Using r2SCAN in the unnamed code, volume per atom, bulk modulus and Fermi velocity were calculated for 9 crystals of space group P4/mmm, and the table gives the results.

```
crystal  volume per atom (Å³)  bulk modulus (GPa)  mean Fermi velocity (×10⁵ m/s)
AlIr2W                  14.14                 300                             8.8
HfNbC2                  11.82                 278                             7.5
NbMo3                   16.14                 248                             7.4
Ta3Nb                   18.06                 195                             5.3
NbAl2Ir                 15.21                 192                             5.1
TaAl2Rh                 15.11                 184                             5.3
AgPt                    16.19                 173                             6.5
GaAlP2                  16.46                 104                             5.8
GaAlSb2                 23.56                  65                             8.5
```

Crystals with a larger volume per atom mostly have a lower bulk modulus, though not without exceptions. NbMo3 runs against this: its volume per atom is larger than that of TaAl2Rh (16.14 Å³ against 15.11 Å³), yet its bulk modulus, 248 GPa, is higher than the 184 GPa of TaAl2Rh. With a volume per atom of 16.14 Å³ and 16.46 Å³, NbMo3 and GaAlP2 are close, but their bulk modulus differs clearly, 248 GPa against 104 GPa. Looking at the volume per atom alone, the range runs from 11.82 Å³ for HfNbC2 to 23.56 Å³ for GaAlSb2.